**Fermi velocity, elastic constant C44 and mean nearest-neighbour distance of elemental crystals: calculated values**

Calculations with PBEsol in ABINIT gave the Fermi velocity, elastic constant C44 and mean nearest-neighbour distance shown below for 15 elemental crystals.

| crystal | structure | mean Fermi velocity (×10⁵ m/s) | C44 (GPa) | mean nearest-neighbour distance (Å) |
|---|---|---|---|---|
| Rh | fcc | 6.208 | 207 | 2.67 |
| Co | fcc | 3.744 | 163 | 2.45 |
| W | bcc | 8.249 | 152 | 2.73 |
| Cu | bcc | 10.666 | 120 | 2.45 |
| Cu | fcc | 10.713 | 93 | 2.52 |
| Pd | fcc | 2.962 | 77 | 2.74 |
| Ta | bcc | 6.099 | 77 | 2.84 |
| Ag | fcc | 14.152 | 53 | 2.87 |
| Au | fcc | 13.363 | 37 | 2.88 |
| Li | bcc | 8.371 | 11 | 2.98 |
| Sb | Pm-3m | 15.984 | 9 | 3.06 |
| Bi | Pm-3m | 16.927 | 5 | 3.22 |
| K | bcc | 8.369 | 3 | 4.52 |
| K | fcc | 8.045 | 3 | 4.65 |
| Sn | Pm-3m | 13.365 | 2 | 3.04 |

The elastic constant C44 ranges from 2 GPa for Sn to 207 GPa for Rh. The elastic constant C44 and the mean nearest-neighbour distance tend to move in opposite directions. Where the elastic constant C44 is higher, the mean nearest-neighbour distance is mostly smaller. Rh departs from the tendency relative to Cu (bcc): a higher elastic constant C44 (207 GPa against 120 GPa) with a larger mean nearest-neighbour distance (2.67 Å against 2.45 Å). The comparison of W with Cu (fcc) gives another exception. The values of elastic constant C44 are 152 GPa for W and 93 GPa for Cu (fcc), and those of mean nearest-neighbour distance are 2.73 Å and 2.52 Å. The elastic constant C44 of W is thus higher, while its mean nearest-neighbour distance is larger.